Crystals that contain oxygen: isotopically pure lattice thermal conductivity at 300 K, mean nearest-neighbour distance and minimum optical phonon frequency

This table summarizes calculated values of isotopically pure lattice thermal conductivity at 300 K, mean nearest-neighbour distance and minimum optical phonon frequency for 12 crystals that contain oxygen. Each value comes from r2SCAN, as implemented in the unnamed plane-wave code.

```
crystal    structure  lattice thermal conductivity at 300 K, single isotopes (W/(m K))  mean nearest-neighbour distance (Å)  min. optical phonon at Γ (cm⁻¹)
In2CdO4       spinel                                                                17                                2.188                               87
Ba2HfTiO6       P4mm                                                                 7                                2.142                               93
MgCdO2         I-42d                                                                14                                2.028                              102
Hf2N2O        I4/mmm                                                                28                                2.021                              170
LaTaO4          P2/c                                                                 6                                2.003                              102
YTaO4           P2/c                                                                 7                                1.974                              120
Ti3N2O3         Cmcm                                                                10                                1.956                              128
NbInO4          C2/m                                                                 7                                1.940                               79
SiSn2PbO8       Cmmm                                                                16                                1.922                               95
Hf2SiSnO8       Immm                                                                14                                1.904                               54
ScVO4       I4_1/amd                                                                 4                                1.773                              104
HfSiO4      I4_1/amd                                                                20                                1.705                              145
```

The highest isotopically pure lattice thermal conductivity at 300 K in the table belongs to Hf2N2O (28 W/(m K)), and the lowest to ScVO4 (4 W/(m K)). The isotopically pure lattice thermal conductivity at 300 K does not follow the minimum optical phonon frequency in any recognizable way across these crystals. The 4 crystals that contain hafnium have a mean isotopically pure lattice thermal conductivity at 300 K of 17 W/(m K), compared with 10 W/(m K) for the rest.